Point defects in crystals that contain phosphorus: calculated change in volume per atom and distance to the site's neighbours

Listed below are the change in volume per atom and distance to the site's neighbours of 20 point defects in crystals that contain phosphorus, as calculated using MACE-MPA-0 and the MACE code.

```json
[
  {"crystal": "GaInAsP", "crystal structure": "Cm", "defect": "11.1% Se", "change in volume (%)": 0.0, "mean distance to neighbours (Å)": 2.71},
  {"crystal": "B8PN7", "crystal structure": "Pm", "defect": "6.25% Si", "change in volume (%)": 2.8, "mean distance to neighbours (Å)": 1.71},
  {"crystal": "GaInP2", "crystal structure": "R3m", "defect": "Sn-doped, cell of 32 atoms", "change in volume (%)": 0.0, "mean distance to neighbours (Å)": 2.57},
  {"crystal": "AlGa3P4", "crystal structure": "Amm2", "defect": "Pb-doped, cell of 32 atoms", "change in volume (%)": 2.3, "mean distance to neighbours (Å)": 2.65},
  {"crystal": "Al4As3P", "crystal structure": "Amm2", "defect": "Sn-doped, cell of 64 atoms", "change in volume (%)": 0.4, "mean distance to neighbours (Å)": 2.60},
  {"crystal": "Ga6PN5", "crystal structure": "P3m1", "defect": "Ge-doped, cell of 36 atoms", "change in volume (%)": 4.9, "mean distance to neighbours (Å)": 2.30},
  {"crystal": "Ga4As3P", "crystal structure": "R3m", "defect": "Zn-doped, −0.5% biaxial strain in the (0001) plane, cell of 32 atoms", "change in volume (%)": 0.1, "mean distance to neighbours (Å)": 2.43},
  {"crystal": "CaZn2P2", "crystal structure": "P-3m1", "defect": "Se-doped, cell of 30 atoms", "change in volume (%)": 1.0, "mean distance to neighbours (Å)": 2.68},
  {"crystal": "MoP", "crystal structure": "WC type", "defect": "C-doped, cell of 36 atoms", "change in volume (%)": -1.4, "mean distance to neighbours (Å)": 2.33},
  {"crystal": "PtSn3P2", "crystal structure": "P1", "defect": "25% Ge", "change in volume (%)": 1.9, "mean distance to neighbours (Å)": 2.62},
  {"crystal": "In2CuPS2", "crystal structure": "I-4m2", "defect": "25% As", "change in volume (%)": 1.5, "mean distance to neighbours (Å)": 2.50},
  {"crystal": "CaCd2P2", "crystal structure": "P-3m1", "defect": "16.7% S", "change in volume (%)": 0.0, "mean distance to neighbours (Å)": 2.91},
  {"crystal": "In2SbP", "crystal structure": "R3m", "defect": "Si-doped, cell of 28 atoms", "change in volume (%)": -1.8, "mean distance to neighbours (Å)": 2.45},
  {"crystal": "AlGaPN", "crystal structure": "Pmm2", "defect": "12.5% O", "change in volume (%)": -2.0, "mean distance to neighbours (Å)": 2.27},
  {"crystal": "V2PC", "crystal structure": "P6_3/mmc", "defect": "25% Cr", "change in volume (%)": -1.5, "mean distance to neighbours (Å)": 2.01},
  {"crystal": "In3AsP2", "crystal structure": "P-3m1", "defect": "16.7% Cd", "change in volume (%)": -0.5, "mean distance to neighbours (Å)": 2.80},
  {"crystal": "InP", "crystal structure": "zinc blende", "defect": "Ir-doped, cell of 32 atoms", "change in volume (%)": -2.4, "mean distance to neighbours (Å)": 2.31},
  {"crystal": "B6P5N", "crystal structure": "Cm", "defect": "20% S", "change in volume (%)": 0.0, "mean distance to neighbours (Å)": 1.98},
  {"crystal": "Ba3P", "crystal structure": "P6_3/mcm", "defect": "K-doped, cell of 24 atoms", "change in volume (%)": 0.2, "mean distance to neighbours (Å)": 3.34},
  {"crystal": "AlInP2", "crystal structure": "I-4m2", "defect": "Zn-doped, cell of 32 atoms", "change in volume (%)": 0.0, "mean distance to neighbours (Å)": 2.45}
]
```

No clear relation between the distance to the site's neighbours and the change in volume per atom is apparent in these data. The distance to the site's neighbours of Ge-doped Ga6PN5 (2.30 Å) is close to that of Ir-doped InP (2.31 Å), whereas the change in volume per atom is clearly different, 4.9 % against −2.4 %.